Calculated maximum gap near the Fermi level and substitution energy for gallium-doped crystals that contain oxygen

The table below lists maximum gap near the Fermi level and substitution energy for 16 gallium-doped crystals that contain oxygen, calculated with PBE in Quantum ESPRESSO 7.5.

| crystal | crystal structure | defect | max. gap near the Fermi level (eV) | substitution energy (eV) |
|---|---|---|---|---|
| SiO2 | P3_121 | Ga-doped, cell of 27 atoms | 5.13 | 5.633 |
| ZrHfSi2O8 | I-4 | Ga-doped, cell of 24 atoms | 4.30 | 4.651 |
| ScAlO3 | R32 | Ga-doped, cell of 40 atoms | 4.22 | 2.818 |
| Al2O3 | C2/m | Ga-doped, cell of 30 atoms | 4.16 | 3.073 |
| LaSc2AlO6 | R3 | Ga-doped, cell of 40 atoms | 4.08 | 2.683 |
| Hf2SiSnO8 | I-4m2 | Ga-doped, cell of 48 atoms | 3.22 | 5.342 |
| LaTi2TaO8 | I-4m2 | Ga-doped, cell of 36 atoms | 2.75 | 5.817 |
| ScIn3O6 | R3 | Ga-doped, cell of 30 atoms | 2.07 | −0.452 |
| HfSiGe2O8 | Pmmm | Ga-doped, cell of 36 atoms | 1.74 | 0.741 |
| Mg3ZnO4 | Pm-3m | Ga-doped, cell of 32 atoms | 1.58 | 1.069 |
| ZrMnO3 | R3c | Ga-doped, cell of 40 atoms | 1.52 | 1.445 |
| AlInCdO4 | Imma | Ga-doped, cell of 28 atoms | 1.31 | −0.213 |
| PbTiO3 | P4mm | Ga-doped, cell of 30 atoms | 1.15 | 0.825 |
| Mg2Zn3O5 | R3m | Ga-doped, cell of 30 atoms | 0.90 | −0.014 |
| ZnCdSnO4 | Pmma | Ga-doped, cell of 28 atoms | 0.76 | 1.376 |
| NiWO4 | P2/c | Ga-doped, cell of 24 atoms | 0.53 | −1.926 |

Maximum gap near the Fermi level generally follows substitution energy: crystals whose substitution energy is higher mostly have a larger maximum gap near the Fermi level. Compare Ga-doped ZnCdSnO4 and Ga-doped ScIn3O6: Ga-doped ZnCdSnO4 has the higher substitution energy (1.376 eV, −0.452 eV), yet its maximum gap near the Fermi level of 0.76 eV is smaller than that of Ga-doped ScIn3O6, 2.07 eV. Another exception: Ga-doped LaTi2TaO8 has a higher substitution energy than Ga-doped ScAlO3 (5.817 eV versus 2.818 eV), while its maximum gap near the Fermi level is smaller (2.75 eV versus 4.22 eV). Values of substitution energy range from −1.926 eV for Ga-doped NiWO4 to 5.817 eV for Ga-doped LaTi2TaO8. Averaged over the 4 crystals that contain silicon, substitution energy is 4.092 eV. Over the other crystals it is 1.375 eV. Energies are for neutral defects, referenced to the pure elements as the source and sink of atoms.